### Electron affinity, minimum direct gap and ionisation energy for a set of films with (001) faces

The electron affinity, minimum direct gap and ionisation energy given here for 8 films with (001) faces are calculated values (rev-vdW-DF2, CP2K). Atomic positions and cell parameters were taken from earlier relaxations with PBEsol.

| crystal | crystal structure | film | electron affinity (eV) | minimum direct gap (eV) | ionisation energy (eV) |
|---|---|---|---|---|---|
| Sc4InN5(001) | I4/m | 6.8 Å | 3.0 | 1.213 | 4.177 |
| TaNO(001) | C2/m | 12.8 Å | 4.6 | 1.848 | 6.271 |
| TaInSe2S2(001) | P2_1/c | 6.3 Å | 5.0 | 1.012 | 5.817 |
| LiAgF4(001) | P2_1/c | 8.1 Å | 8.2 | 1.155 | 9.386 |
| BaO(001) | rock salt | 8.4 Å | 1.6 | 1.893 | 3.339 |
| ScAlN2(001) | I4_1/amd | 6.3 Å | 2.6 | 1.449 | 4.026 |
| GaInO3(001) | C2/m | 5.9 Å | 6.1 | 0.766 | 6.897 |
| SiO2(001) | P4_12_12 | 7.0 Å | 4.3 | 3.933 | 8.257 |

The minimum direct gap ranges from 0.766 eV for GaInO3(001) to 3.933 eV for SiO2(001). Crystals with a larger electron affinity tend to have a smaller minimum direct gap, although not without exception. Compared with Sc4InN5(001), TaNO(001) has a larger electron affinity (4.6 eV against 3.0 eV) and nevertheless a larger minimum direct gap (1.848 eV against 1.213 eV). The mean minimum direct gap is 0.997 eV over the 3 entries that contain indium and 2.056 eV over all other entries.